Below are 16 crystals of space group Cc. Their effective hole mass and formation energy were calculated with PBEsol. The program was GPAW 26.7.0. The column with the mean atomic mass needs no calculation. The formula determines it.

| crystal | hole mass (mₑ) | mean atomic mass (u) | formation energy (eV/atom) |
|---|---|---|---|
| AlGaInAs3 | 0.10 | 72.7 | −0.31 |
| AlGa2As3 | 0.13 | 65.2 | −0.35 |
| Cd2PbS3 | 1.01 | 88.0 | −0.51 |
| AlCuSeS | 0.45 | 50.4 | −0.72 |
| Ge2SnC3 | 0.31 | 50.0 | 0.53 |
| Zn3CdHgTe5 | 0.13 | 114.7 | −0.34 |
| GaAgSeS | 0.21 | 72.2 | −0.46 |
| RbCdH2I3O | 0.82 | 74.6 | −1.12 |
| Al3InAs4 | 0.20 | 61.9 | −0.37 |
| AlAgSeS | 0.44 | 61.5 | −0.66 |
| Zn4Te3S | 0.23 | 84.5 | −0.46 |
| AlIn3S4 | 0.43 | 62.5 | −0.62 |
| AlAuSeS | 0.36 | 83.7 | −0.57 |
| Al3As2P | 0.27 | 43.6 | −0.48 |
| Na4GeO3 | 1.80 | 26.6 | −1.46 |
| BaPCl | 1.07 | 67.9 | −1.05 |

The largest effective hole mass in the table belongs to Na4GeO3, at 1.80 mₑ. The smallest belongs to AlGaInAs3, at 0.10 mₑ. Compare the effective hole mass with the formation energy. Where the effective hole mass is larger, the formation energy tends to be lower. The tendency does not hold for Ge2SnC3 and Al3InAs4. The effective hole mass of Ge2SnC3 is 0.31 mₑ, that of Al3InAs4 is 0.20 mₑ. The formation energy of Ge2SnC3 is 0.53 eV/atom, that of Al3InAs4 is −0.37 eV/atom, so it is higher for Ge2SnC3.